## Crystals of space group I4_1/a compared by mean nearest-neighbour distance and minimum direct gap

I run PBEsol calculations in GPAW 26.7.0 for 12 crystals of space group I4_1/a, and the table shows the resulting mean nearest-neighbour distance and minimum direct gap.

```
crystal  mean nearest-neighbour distance (Å)  minimum direct gap (eV)
CaWS4                                  2.317                      0.8
CaMoS4                                 2.311                      0.4
SrAu2O4                                2.106                      1.6
CaAu2O4                                2.085                      1.6
ZnAu2O4                                2.034                      1.2
CaZnF4                                 1.996                      5.2
CaMoO4                                 1.879                      3.4
BiAsO4                                 1.840                      3.0
LuVO4                                  1.821                      2.5
CaSeO4                                 1.793                      3.5
SnSiO4                                 1.741                      2.1
KClO4                                  1.693                      5.6
```

On the whole, the mean nearest-neighbour distance falls as the minimum direct gap rises: where the minimum direct gap is larger, the mean nearest-neighbour distance tends to be smaller. Against this tendency, CaZnF4 has a larger minimum direct gap than SnSiO4 (5.2 eV against 2.1 eV) and yet a larger mean nearest-neighbour distance (1.996 Å against 1.741 Å). KClO4 has the largest minimum direct gap in the table, 5.6 eV, and CaMoS4 the smallest, 0.4 eV. Of the crystals in the table, 3 contain gold. Their mean minimum direct gap is 1.5 eV, against 2.9 eV for the others.